## Table: density of states near the Fermi level and volume per atom of crystals that contain phosphorus

For 15 crystals that contain phosphorus, the density of states near the Fermi level and volume per atom were calculated with PBE+D3(BJ) in VASP. The results are given below.

```
crystal            DOS within 0.2 eV of the Fermi level (states/eV per atom)  volume per atom (Å³)
GeSnSbP (R3m)                                                           0.27                 29.71
TiSnP2I2 (Pm)                                                           0.35                 25.61
NbAlP2I2 (P2/m)                                                         0.47                 23.61
BiP2 (P2_1/m)                                                           0.31                 21.45
TiPBr (Pmmn)                                                            0.21                 21.37
GaAlP2 (P-3m1)                                                          0.31                 21.23
VPSe4 (P-6m2)                                                           0.32                 19.91
Ni3P3TeCl3 (R3)                                                         0.65                 19.63
AlSbPN (P3m1)                                                           0.17                 18.64
In2W2SiP (Amm2)                                                         0.48                 18.46
ReMoP2Br2 (P-6m2)                                                       0.62                 17.90
ReMoP2Cl2 (Cm)                                                          0.47                 17.48
ZrMoPCl (Pmm2)                                                          0.45                 16.94
NbPF (P-6m2)                                                            0.42                 15.40
Ga2PN (P3m1)                                                            0.22                 14.69
```

Sorting by density of states near the Fermi level does not produce any recognizable order in the volume per atom. The volume per atom ranges from 14.69 Å³ for Ga2PN to 29.71 Å³ for GeSnSbP.